For 7 crystals of space group P3m1 that contain carbon, the following table gives the Fermi velocity and density of states near the Fermi level. These values come from calculations with LDA (VWN), carried out in FLEUR. Before these calculations, the crystal structures had been relaxed with a different method, namely PBEsol. Unlike the other columns, the mean atomic mass is not computed from the calculations. It is fixed by the formula alone.

| crystal | mean Fermi velocity (×10⁵ m/s) | DOS within 0.2 eV of the Fermi level (states/eV per atom) | mean atomic mass (u) |
|---|---|---|---|
| TiVCN | 2.01 | 0.960 | 31.2 |
| TiNbCN | 2.47 | 0.736 | 41.7 |
| WSiC2 | 4.60 | 0.267 | 59.0 |
| HfTiCN | 3.18 | 0.570 | 63.1 |
| TiTaCN | 2.61 | 0.742 | 63.7 |
| TaNbCN | 3.76 | 0.610 | 75.0 |
| ZrWC | 2.13 | 0.592 | 95.7 |

WSiC2 stands out with a Fermi velocity of 4.60 ×10⁵ m/s, the highest in the table, while the Fermi velocity of TiVCN, at 2.01 ×10⁵ m/s, is the lowest. If we order the crystals by Fermi velocity, we see that those with a higher Fermi velocity mostly have a lower density of states near the Fermi level, though not in every case. TiTaCN and ZrWC run against this tendency. TiTaCN has the higher Fermi velocity (2.61 ×10⁵ m/s against 2.13 ×10⁵ m/s), while its density of states near the Fermi level of 0.742 states/eV per atom is higher than the 0.592 states/eV per atom of ZrWC. A mean Fermi velocity of 2.57 ×10⁵ m/s is found for the 4 crystals that contain titanium, against 3.50 ×10⁵ m/s for all the rest. Going down a group for one element while keeping the rest fixed, as in TiVCN 2.01 ×10⁵ m/s, TiNbCN 2.47 ×10⁵ m/s, TiTaCN 2.61 ×10⁵ m/s, the Fermi velocity increases steadily.